This table holds 18 crystals of space group P-42m. Its columns give the density, band gap and formation energy. All values came from LDA calculations in CP2K 2026.2. The results did not tell us which crystals can be made. Some of them exist only on paper.

```
crystal     density (g/cm³)  band gap (eV)  formation energy (eV/atom)
Zn5CdSb4              6.235          0.000                        0.20
Si5Sn2Pb              4.957          0.177                        0.20
Zn5CdP4               5.128          0.000                        0.08
AlGaB2As4             4.967          0.659                       -0.02
In4AsPN2              6.092          0.000                       -0.03
In4AsP2N              5.563          0.000                       -0.10
Ga2In2Sb3P            5.592          0.000                       -0.12
In4SbAs2P             5.570          0.000                       -0.16
AlGaB2P4              3.293          0.626                       -0.26
AlGaIn2As4            5.239          0.246                       -0.29
AlGa2InAs4            5.129          0.443                       -0.33
Al2HgTe4              5.856          1.045                       -0.38
Ga5CuSe8              5.452          0.409                       -0.54
Al2GaAsN4             4.561          0.000                       -0.74
CaZn6CdS8             4.046          1.854                       -0.99
Mg4Te2SeS             3.397          1.720                       -1.03
Al2GaInN4             5.276          2.092                       -1.08
AlGaB2N4              4.505          3.368                       -1.13
```

We saw a tendency in the table. Where the formation energy was higher, the band gap was mostly smaller. The tendency failed for AlGaB2As4 and Al2GaAsN4. AlGaB2As4 had a higher formation energy (-0.02 eV/atom against -0.74 eV/atom). But its band gap of 0.659 eV was larger than the 0.000 eV of Al2GaAsN4.